This table presents the maximum shift of a host atom and outward shift of the neighbours of 13 point defects in crystals that contain indium. The values were computed with PBE using VASP.

| crystal | crystal structure | defect | max. shift of a host atom (Å) | mean outward shift of neighbours (Å) |
|---|---|---|---|---|
| InN | rock salt | N vacancy, cell of 31 atoms | 0.02 | 0.023 |
| MnInNi2 | Heusler | Mn vacancy, cell of 31 atoms | 0.05 | 0.046 |
| GaIn2SbAs2 | P3m1 | As-on-Ga antisite, cell of 24 atoms | 0.11 | 0.090 |
| Ga4InN5 | R3m | In-on-Ga antisite (site 3 of 4), cell of 30 atoms | 0.19 | 0.154 |
| AlIn5N6 | P3m1 | In vacancy (site 2 of 5), cell of 35 atoms | 0.27 | 0.208 |
| AlInCu2O4 | P-3m1 | In-on-Al antisite, cell of 32 atoms | 0.17 | 0.162 |
| AlIn2As3 | I-4m2 | Al-on-In antisite, cell of 30 atoms | 0.15 | −0.149 |
| AlInBiSb | R3m | In-on-Sb antisite, cell of 28 atoms | 0.12 | −0.014 |
| Sc6GaIn2N9 | P-31m | N vacancy (site 3 of 3), cell of 35 atoms | 0.11 | 0.109 |
| LiInMo3O8 | P3m1 | O vacancy (next to 1 Li), cell of 25 atoms | 0.45 | −0.026 |
| YInN2 | P4/mmm | In-on-Y antisite, cell of 32 atoms | 0.06 | −0.012 |
| AlGa2InO6 | R3 | Ga-on-In antisite, cell of 40 atoms | 0.15 | −0.109 |
| In2AsP | Cm | P vacancy (site 2 of 3), cell of 23 atoms | 0.56 | −0.133 |

Knowing the outward shift of the neighbours of a crystal in the table gives little indication of its maximum shift of a host atom. A mean outward shift of the neighbours of −0.064 Å is found for the 3 entries that contain arsenic, against 0.054 Å for the rest of the table.